For each of 12 films with (100) faces that contain tin, the table gives the work function, mean nearest-neighbour distance and surface energy, computed with PBEsol using the VASP code.

| crystal | crystal structure | film | work function (eV) | mean nearest-neighbour distance (Å) | surface energy (J/m²) |
|---|---|---|---|---|---|
| Ag2PdSn(100) | Pmn2_1 | 7.0 Å | 4.689 | 2.81 | 0.947 |
| Ti3Sn2Sb2(100) | C2/m | 13.1 Å | 3.909 | 2.76 | 1.563 |
| Ag3Sn(100) | Pmmn | 9.6 Å | 4.504 | 2.90 | 0.754 |
| InSn(100) | C2/m | 10.8 Å | 3.955 | 3.23 | 0.420 |
| SrSnP(100) | P4/nmm | 10.8 Å | 3.548 | 2.63 | 0.743 |
| InAu2Sn(100) | Pmn2_1 | 8.1 Å | 4.300 | 2.79 | 0.611 |
| CuAg2Sn(100) | Pmmn | 9.2 Å | 4.596 | 2.78 | 0.821 |
| Au2SnTe3(100) | Imm2 | 4.6 Å | 4.798 | 2.66 | 0.233 |
| VRh2Sn(100) | I4/mmm | 6.0 Å | 4.462 | 2.64 | 2.118 |
| NiCu2Sn(100) | Pmmn | 6.4 Å | 4.665 | 2.56 | 1.258 |
| SnBi(100) | I-4m2 | 12.4 Å | 3.983 | 3.10 | 0.323 |
| Sn(100) | I4/mmm | 9.9 Å | 4.245 | 3.18 | 0.534 |

Plotting the mean nearest-neighbour distance against the work function for these crystals would give a scatter with no clear trend.